Below are 9 crystals that contain germanium with their formation energy and volume per atom. All values are calculated, with PET-OMat-S in UPET.

| crystal | formation energy (eV/atom) | volume per atom (Å³) |
|---|---|---|
| Ge2Sn (Imm2) | 0.0336 | 27.9 |
| Ge7Sn (P3m1) | 0.0308 | 25.5 |
| GeSnC3 (Cm) | 1.0097 | 12.4 |
| ZrNiGe (half-Heusler) | -0.7703 | 16.9 |
| SiGe (P2/c) | 0.3205 | 17.4 |
| Si8Ge3Sn (P1) | 0.0441 | 22.2 |
| SiGeSn2 (Pmm2) | 0.1196 | 28.8 |
| Nb3Ge (Cu3Au type) | -0.1813 | 17.4 |
| NiPd5Ge3 (Amm2) | -0.4928 | 14.9 |

Of the crystals listed, SiGeSn2 has the largest volume per atom (28.8 Å³) and GeSnC3 the smallest volume per atom (12.4 Å³). I see no clear relation between the formation energy and the volume per atom in this table. A mean volume per atom of 23.4 Å³ is found for the 5 crystals that contain tin, against 16.6 Å³ for the remaining ones.